**Data set on crystals of space group I4/mmm that contain molybdenum: density, elastic constant C33, linear thermal expansion coefficient at 300 K and formation energy**

The table below lists the density, elastic constant C33, linear thermal expansion coefficient at 300 K and formation energy of 8 crystals of space group I4/mmm that contain molybdenum, as calculated with PET-OMAD-S in UPET.

| crystal | density (g/cm³) | C33 (GPa) | linear thermal expansion at 300 K (×10⁻⁶/K) | formation energy (eV/atom) |
|---|---|---|---|---|
| W2Mo | 16.47 | 441.2 | 5.3 | -0.004 |
| TaMo2 | 12.89 | 369.8 | 5.3 | -0.148 |
| WMo2 | 13.46 | 436.5 | 5.3 | -0.005 |
| NbMo2 | 9.86 | 362.7 | 5.4 | -0.100 |
| Nb2Mo | 9.32 | 286.0 | 6.2 | -0.101 |
| TiMo2 | 8.65 | 290.8 | 6.3 | -0.172 |
| MoSi2 | 6.34 | 473.4 | 7.3 | -0.598 |
| MoGe2 | 9.02 | 364.9 | 9.9 | -0.243 |

The linear thermal expansion coefficients at 300 K roughly run against the densities, with the smaller linear thermal expansion coefficients at 300 K found mostly among the crystals of higher density. This does not hold for MoGe2 compared with TiMo2. With a higher density, 9.02 g/cm³ versus 8.65 g/cm³, MoGe2 nonetheless has a larger linear thermal expansion coefficient at 300 K, 9.9 ×10⁻⁶/K versus 6.3 ×10⁻⁶/K.